Crystals of space group P-31m that contain sulfur: volume per atom, formation energy and lattice parameter c

What follows are calculated volume per atom, formation energy and lattice parameter c for 7 crystals of space group P-31m that contain sulfur. I did the calculations in VASP at the rev-vdW-DF2 level. Unlike the other columns, the mean atomic mass needs no calculation. The formula determines it.

| crystal | volume per atom (Å³) | formation energy (eV/atom) | mean atomic mass (u) | c (Å) |
|---|---|---|---|---|
| Hf2TiS6 | 20.94 | -1.6307 | 66.36 | 5.77 |
| Zr2PtS6 | 21.64 | -1.2111 | 63.32 | 5.96 |
| TiV2S6 | 17.33 | -1.1616 | 38.01 | 5.72 |
| Ti2SnS6 | 20.32 | -1.0781 | 45.20 | 5.69 |
| ZrPt2S6 | 20.95 | -0.7963 | 74.86 | 5.94 |
| TiSn2S6 | 21.88 | -0.7511 | 53.07 | 5.76 |
| TiPt2S6 | 19.35 | -0.7319 | 70.04 | 5.53 |

The spread in lattice parameter c is set by Zr2PtS6, at 5.96 Å, and TiPt2S6, at 5.53 Å. I see a general trend: a larger volume per atom usually comes with a larger lattice parameter c. Compare TiSn2S6 with ZrPt2S6. The volume per atom of TiSn2S6 is 21.88 Å³, that of ZrPt2S6 20.95 Å³, but the lattice parameter c of TiSn2S6, 5.76 Å, is smaller than that of ZrPt2S6, 5.94 Å.